This table holds calculated volume per atom and density for 6 crystals that contain zirconium. I ran the calculations in UPET at the PET-OMAD-S level. The column with the mean atomic mass is taken from the formula, not from the calculations.

```
crystal             volume per atom (Å³)  mean atomic mass (u)  density (g/cm³)
Zr3NbO8 (I4/mmm)                    10.6                  41.2             6.43
Zr4CN3 (C2/m)                       12.0                  52.4             7.23
Zr2Mo3Sn2C3 (P3m1)                  17.7                  74.4             7.00
ZrSi2Ge3N8 (C2)                     11.2                  34.1             5.05
ZrTiSi4 (P-1)                       15.2                  41.9             4.57
ZrHf2Si2GeN8 (C2)                   11.9                  49.2             6.87
```

The volume per atom ranges from 10.6 Å³ for Zr3NbO8 to 17.7 Å³ for Zr2Mo3Sn2C3. As a rule, the volume per atom and the mean atomic mass rise together in this table, though not in every case.

One deviation concerns ZrSi2Ge3N8 and Zr3NbO8: with 11.2 Å³ against 10.6 Å³, ZrSi2Ge3N8 has the larger volume per atom, yet its mean atomic mass, 34.1 u, is lower than the 41.2 u of Zr3NbO8. Separating out the 3 crystals that contain nitrogen gives a mean volume per atom of 11.7 Å³ for them and 14.5 Å³ for the rest.